Values of formation energy, mean nearest-neighbour distance and density of states near the Fermi level for 8 crystals that contain iridium are given below. They were calculated with Quantum ESPRESSO at the PBEsol level. Mean atomic masses are given from the formula and are not calculation results.

| crystal | structure | formation energy (eV/atom) | mean nearest-neighbour distance (Å) | DOS within 0.2 eV of the Fermi level (states/eV per atom) | mean atomic mass (u) |
|---|---|---|---|---|---|
| IrMoO5 | Amm2 | −1.3586 | 1.8802 | 0.3 | 52.60 |
| IrSi2 | fluorite | −0.5566 | 2.4568 | 0.3 | 82.80 |
| Ni2Cu2Ir | I4/mmm | 0.1452 | 2.4739 | 1.4 | 87.34 |
| Ti4Pd3Ir | P4/mmm | −0.5953 | 2.6896 | 1.3 | 87.87 |
| NiIrRu | I4mm | 0.0628 | 2.5840 | 1.3 | 117.33 |
| PdIrGe | P6_3/mmc | −0.1209 | 2.5513 | 0.5 | 123.76 |
| La2CuIrSb4 | P-4m2 | −0.6909 | 2.9226 | 0.6 | 127.58 |
| HfInIrRu | F-43m | −0.6011 | 2.7683 | 0.1 | 146.65 |

For La2CuIrSb4 the mean nearest-neighbour distance is 2.9226 Å, the largest value here. For IrMoO5 it is 1.8802 Å, the smallest value. Where the mean atomic mass is higher, the mean nearest-neighbour distance is mostly larger too. PdIrGe and Ti4Pd3Ir go against this tendency. PdIrGe has the higher mean atomic mass of the two (123.76 u against 87.87 u). Yet its mean nearest-neighbour distance is smaller: 2.5513 Å against 2.6896 Å.